### Calculated densities of states near the Fermi level for crystals of space group C2/m that contain copper

For 10 crystals of space group C2/m that contain copper, the densities of states near the Fermi level given here were computed at the r2SCAN level using VASP 6.6.1. Before these calculations, all structures were relaxed with PBEsol. The mean atomic mass requires no calculation beyond the chemical formula of each crystal.

```
crystal    mean atomic mass (u)  DOS within 0.2 eV of the Fermi level (states/eV per atom)
CoNi2Cu                   59.97                                                        0.9
Zr4CuAg                   89.39                                                        0.6
NiCu6                     62.85                                                        0.4
NiCu7                     62.94                                                        0.4
Al4Cu5Ir                  61.79                                                        0.3
Al3Cu                     36.12                                                        0.3
Al3Cu4                    47.88                                                        0.2
AlCo2CuO4                 34.05                                                        0.2
Al2Cu3                    48.92                                                        0.2
CrCo2CuO4                 37.18                                                        0.1
```

- Taken as a whole, the entries with a higher density of states near the Fermi level also show a higher mean atomic mass in most cases.
- One departure concerns CoNi2Cu and NiCu7. The density of states near the Fermi level is 0.9 states/eV per atom for CoNi2Cu and 0.4 states/eV per atom for NiCu7, while the mean atomic mass is 59.97 u and 62.94 u respectively, so the mean atomic mass of CoNi2Cu is lower despite the higher density of states near the Fermi level.
- Averaged over the 3 crystals that contain nickel, the density of states near the Fermi level is 0.6 states/eV per atom. The remaining crystals average 0.3 states/eV per atom.
- The density of states near the Fermi level is highest for CoNi2Cu and lowest for CrCo2CuO4, with values of 0.9 states/eV per atom and 0.1 states/eV per atom respectively.